# Computed values: defect formation energy, outward shift of the neighbours and maximum shift of a host atom of point defects in crystals that contain cadmium

The table covers 9 point defects in crystals that contain cadmium. Its columns give the defect formation energy, outward shift of the neighbours and maximum shift of a host atom. Every value comes from a calculation with PBE in VASP.

```
crystal     crystal structure                                               defect  defect formation energy (eV)  mean outward shift of neighbours (Å)  max. shift of a host atom (Å)
Mg2Zn3CdS6               P3m1           Mg vacancy (site 2 of 2), cell of 35 atoms                           5.6                                 -0.04                           0.08
Cd2Sn3O8                 C2/m    Cd-on-Sn antisite (site 2 of 2), cell of 26 atoms                           5.0                                  0.11                           0.13
Zn3CdO4                  P3m1                         Cd vacancy, cell of 31 atoms                           4.2                                  0.07                           0.22
Zn3Cd2S5                  R3m           Zn vacancy (site 1 of 3), cell of 29 atoms                           4.1                                  0.04                           0.23
ZnCdW2O8                   P2            O vacancy (site 2 of 4), cell of 23 atoms                           4.0                                 -0.23                           0.91
Mn3Cd2O8               P6_3mc  O vacancy (next to 1 Cd and 3 Mn), cell of 25 atoms                           3.7                                 -0.08                           0.33
CdZnS2                   P3m1           Cd vacancy (site 4 of 4), cell of 47 atoms                           3.7                                 -0.16                           0.22
ZnCdHgTe3                Imm2                         Cd vacancy, cell of 29 atoms                           2.3                                 -0.25                           0.32
ZnCdSeS                  P3m1    Se-on-S antisite (next to 4 Zn), cell of 32 atoms                           0.0                                  0.08                           0.09
```

In outward shift of the neighbours, the Cd-on-Sn antisite in Cd2Sn3O8 leads the table with 0.11 Å. The Cd vacancy in ZnCdHgTe3 comes last with -0.25 Å. Where the maximum shift of a host atom is larger, the outward shift of the neighbours is mostly smaller. The Cd-on-Sn antisite in Cd2Sn3O8 is an exception. Its maximum shift of a host atom is larger than that of the Mg vacancy in Mg2Zn3CdS6, 0.13 Å against 0.08 Å. Yet its outward shift of the neighbours is larger, 0.11 Å against -0.04 Å.

The defects considered are neutral. Energies use the pure elements as the source and sink of atoms.